### A table of density of states near the Fermi level, band gap and lattice parameter a for crystals with the half-Heusler structure

Listed in the table are the density of states near the Fermi level, band gap and lattice parameter a of 9 crystals with the half-Heusler structure, computed with LDA using the Quantum ESPRESSO code.

| crystal | DOS within 0.2 eV of the Fermi level (states/eV per atom) | band gap (eV) | a (Å) |
|---|---|---|---|
| CoNiSi | 1.50 | 0.00 | 5.238 |
| NiPdSi | 0.56 | 0.00 | 5.482 |
| NiPtSi | 0.58 | 0.00 | 5.503 |
| RuWSi | 0.14 | 0.00 | 5.739 |
| AlCuGe | 0.21 | 0.00 | 5.768 |
| NbCoSb | 1.49 | 0.00 | 5.858 |
| TaPtSi | 1.16 | 0.00 | 5.904 |
| ScCuSn | 0.16 | 0.00 | 6.070 |
| MgHgSb | 0.61 | 0.00 | 6.731 |

MgHgSb stands out with the largest lattice parameter a in the table (6.731 Å), while the smallest lattice parameter a belongs to CoNiSi (5.238 Å). If you compare the lattice parameter a with the density of states near the Fermi level crystal by crystal, no clear trend appears. The mean lattice parameter a is 5.408 Å for the 3 crystals that contain nickel and 6.012 Å for all other crystals in the table.